For 8 crystals with the fcc structure, the lattice parameter a, bulk modulus and shear modulus were calculated with revTPSS using VASP, and the results are given below.

```
crystal,a (Å),bulk modulus (GPa),shear modulus (GPa)
La,5.17,27.38,16.2
Y,5.02,40.09,24.5
Au,4.09,176.35,29.9
Ti,4.08,116.89,42.7
Ir,3.83,391.63,250.0
Rh,3.80,298.77,179.1
Cu,3.55,178.09,66.8
Ni,3.46,242.89,114.6
```

- Of all entries, the lattice parameter a of La was largest (5.17 Å), and that of Ni was smallest (3.46 Å).
- As a tendency, the lattice parameter a was smaller for crystals with a higher shear modulus.
- Ir was an exception when compared with Cu. Its shear modulus was higher, 250.0 GPa against 66.8 GPa, and yet its lattice parameter a was larger, 3.83 Å against 3.55 Å.